Status of the formation energy, density, effective hole mass and band gap calculations for crystals of space group C2/m that contain selenium

So far I have finished 10 crystals of space group C2/m that contain selenium. The table shows their formation energy, density, effective hole mass and band gap, all calculated with rev-vdW-DF2 in VASP.

| crystal | formation energy (eV/atom) | density (g/cm³) | hole mass (mₑ) | band gap (eV) |
|---|---|---|---|---|
| WMoTeSe3 | -0.493 | 8.18 | 1.2 | 0.69 |
| W2TeSe3 | -0.413 | 9.28 | 1.1 | 0.81 |
| Ga2Se5 | -0.385 | 5.09 | 0.7 | 0.96 |
| GePSe3 | -0.132 | 4.44 | 0.4 | 0.63 |
| P2TeSeS | 0.010 | 4.28 | 0.4 | 0.49 |
| ZrHf4Se10 | -1.350 | 7.09 | 0.3 | 0.29 |
| Sc6Te7Se2 | -1.300 | 5.11 | 0.3 | 0.56 |
| Bi6Te3Se4S2 | -0.313 | 7.38 | 0.2 | 0.68 |
| In2TeSe | -0.367 | 6.15 | 0.2 | 0.41 |
| Bi6Te7Se2 | -0.249 | 7.58 | 0.1 | 0.31 |

Among these results, ZrHf4Se10 has the smallest band gap (0.29 eV) and Ga2Se5 the largest band gap (0.96 eV). As far as I can see, the band gap tends to follow the effective hole mass: where the effective hole mass is larger, the band gap is usually larger too. The trend does not hold for P2TeSeS and Bi6Te3Se4S2. Although the effective hole mass of P2TeSeS is larger (0.4 mₑ compared with 0.2 mₑ), its band gap of 0.49 eV is smaller than the 0.68 eV of Bi6Te3Se4S2.